Computed densities for a set of crystals that contain germanium

Below we give the densities for 17 crystals that contain germanium, as calculated with r2SCAN in VASP 6.6.1. We derive the mean atomic mass from each formula, independently of the calculations.

| crystal | structure | density (g/cm³) | mean atomic mass (u) |
|---|---|---|---|
| SiGeO4 | Imm2 | 2.4 | 27.45 |
| SiGeS4 | I-4 | 2.7 | 38.16 |
| Si11Ge | C222 | 3.4 | 31.80 |
| KBaGeO3F | P-6m2 | 3.5 | 45.15 |
| SiGe | C2/m | 3.9 | 50.36 |
| GeTe | zinc blende | 4.4 | 100.11 |
| Si4Ge11Sn | Pm | 4.7 | 64.37 |
| Si7Ge3Pb2 | Cm | 4.9 | 69.07 |
| TiCu4GeSe6 | Cm | 5.4 | 70.71 |
| CdGeAs2 | Aem2 | 5.4 | 83.72 |
| Ba6GeO8 | Fm-3m | 5.6 | 68.31 |
| LaAlGe | P4/nmm | 5.7 | 79.51 |
| Ge4PbO9 | C2 | 6.0 | 45.84 |
| Ge5Sn2Pb | R3m | 6.0 | 100.97 |
| GeSnC | Imm2 | 6.5 | 67.78 |
| LaRuGe3 | I4mm | 7.6 | 91.57 |
| HfTiSiGe | Cmm2 | 8.1 | 81.77 |

The table spans density values between 2.4 g/cm³, for SiGeO4, and 8.1 g/cm³, for HfTiSiGe. The density and the mean atomic mass follow a common trend: where the density is higher, the mean atomic mass is usually higher too. The trend does not hold for GeSnC and GeTe. Although the density of GeSnC is higher (6.5 g/cm³ against 4.4 g/cm³), its mean atomic mass is lower (67.78 u against 100.11 u). GeTe contains heavier atoms than GeSnC yet has the lower density. The reason is the space each atom occupies, 37.70 Å³ for GeTe against 17.39 Å³ for GeSnC, because density is the mean atomic mass divided by this volume.